We calculated the effective hole mass and band gap of 10 crystals that contain aluminium with vdW-DF-C09, using SIESTA, and collected the results in the table below. The geometries come from an earlier relaxation with r2SCAN.

```
crystal             hole mass (mₑ)  band gap (eV)
BaZrAl2O6 (P2_1/c)           1.429          3.990
ZrAl2PbO6 (R32)              1.260          2.080
BaZrAl2O6 (R32)              1.015          3.006
CaZrAl2O6 (R32)              0.979          3.657
Y2Sc2AlInN6 (Cm)             0.477          0.766
Y2Al3InN6 (C2/m)             0.470          1.347
Y2ScAl2InN6 (C2/m)           0.366          0.980
Al8Sb3As2P3 (Pm)             0.248          0.636
Al5GaIn2As8 (Imm2)           0.165          0.795
Al3Ga3In2As8 (C2)            0.120          0.538
```

Looking at the effective hole mass, BaZrAl2O6 (P2_1/c) comes out on top with 1.429 mₑ, and Al3Ga3In2As8 comes last with 0.120 mₑ. Broadly speaking, the crystals whose band gap is larger are also the ones whose effective hole mass is larger. The trend does not hold for CaZrAl2O6 and ZrAl2PbO6. The band gap is 3.657 eV for CaZrAl2O6 and 2.080 eV for ZrAl2PbO6, while the effective hole mass is 0.979 mₑ for CaZrAl2O6, which is smaller than the 1.260 mₑ of ZrAl2PbO6. Among the 4 crystals that contain oxygen, the mean effective hole mass comes to 1.171 mₑ. The other crystals reach a mean of 0.308 mₑ.